This file holds gap between filled and empty levels and maximum atomic spin moment for 6 antimony-doped crystals. The values come from WC calculations run in SIESTA 5.4.2. Structure relaxation was done with r2SCAN prior to the calculations listed here.

<table>
<tr><th>crystal</th><th>crystal structure</th><th>defect</th><th>gap between filled and empty levels (eV)</th><th>max. spin moment of an atom (μB)</th></tr>
<tr><td>Ag2SO3</td><td>P2_1/c</td><td>Sb-doped, cell of 48 atoms</td><td>0.000</td><td>0.148</td></tr>
<tr><td>ZnCu2SiS4</td><td>Pmn2_1</td><td>Sb-doped, cell of 32 atoms</td><td>0.021</td><td>0.173</td></tr>
<tr><td>MgCu2SiS4</td><td>Pmn2_1</td><td>Sb-doped, cell of 32 atoms</td><td>0.046</td><td>0.183</td></tr>
<tr><td>La2MgGeO6</td><td>R-3</td><td>Sb-doped, cell of 70 atoms</td><td>0.184</td><td>0.257</td></tr>
<tr><td>MgSiO3</td><td>R-3</td><td>Sb-doped, cell of 40 atoms</td><td>0.238</td><td>0.286</td></tr>
<tr><td>MgSe</td><td>wurtzite</td><td>Sb-doped, cell of 48 atoms</td><td>0.250</td><td>0.563</td></tr>
</table>

Maximum atomic spin moment and gap between filled and empty levels give the same ranking for every crystal here. Mean maximum atomic spin moment: 0.168 μB for the 3 crystals that contain sulfur, 0.369 μB for the others.